Results for minimum direct gaps of crystals that contain selenium

The table lists the minimum direct gaps of 10 crystals that contain selenium, as calculated with vdW-DF-cx in SIESTA 5.4.2. The structures used here had been relaxed beforehand with r2SCAN+D3(BJ). The values of mean atomic mass were obtained from the formula, not from the calculations.

| crystal | structure | mean atomic mass (u) | minimum direct gap (eV) |
|---|---|---|---|
| WSe2 | P6_3/mmc | 113.9 | 1.52 |
| WMo3Se2S6 | Pm | 68.5 | 1.48 |
| GaSe | R3m | 74.3 | 1.02 |
| W2Se3S | C2/m | 106.1 | 1.51 |
| WMoSeS3 | Cm | 75.8 | 1.54 |
| MoSeS | P-3m1 | 69.0 | 1.05 |
| Mo4Se7S | Pm | 80.7 | 1.27 |
| Mo4Se5S3 | Cm | 72.9 | 1.44 |
| In6Se5S | Cm | 93.0 | 0.45 |
| ZrHf2Se2S4 | C2/m | 81.6 | 0.83 |

The minimum direct gap does not follow the mean atomic mass in any clear way here. It should be kept in mind that the possibility of making all of these crystals is not shown by such calculations. Some of them exist only on paper.